# Table of calculated shear modulus, band gap and effective electron mass for crystals that contain lutetium

The table below lists the shear modulus, band gap and effective electron mass of 12 crystals that contain lutetium, calculated at the PBEsol level with the unnamed code.

| crystal | shear modulus (GPa) | band gap (eV) | electron mass (mₑ) |
|---|---|---|---|
| Lu2Si2O7 (P2_1/m) | 66.8 | 4.89 | 0.431 |
| LuY3O6 (R3) | 66.5 | 4.32 | 0.466 |
| LaLuSc2O6 (R3) | 72.5 | 4.27 | 1.381 |
| LuAl2GaO6 (R3) | 92.7 | 4.15 | 0.358 |
| Lu4ScAl2GaO12 (R3) | 80.4 | 3.61 | 0.428 |
| LuTaSi2O8 (I-4m2) | 103.9 | 3.56 | 1.813 |
| LuSc2AlO6 (P-6m2) | 66.2 | 3.46 | 0.590 |
| La3LuZr4O14 (R-3m) | 88.3 | 3.43 | 0.719 |
| LaLuZr2O7 (Imma) | 89.4 | 2.98 | 0.634 |
| Lu3Si5N9O (Pbcm) | 110.6 | 2.67 | 0.581 |
| LaLu3Zr4O14 (R-3m) | 90.9 | 2.59 | 0.582 |
| Lu2SO2 (Ima2) | 55.1 | 2.20 | 0.450 |

The shear modulus does not follow the band gap in any evident way across this set. The highest shear modulus in the table is found for Lu3Si5N9O, at 110.6 GPa, and the lowest for Lu2SO2, at 55.1 GPa.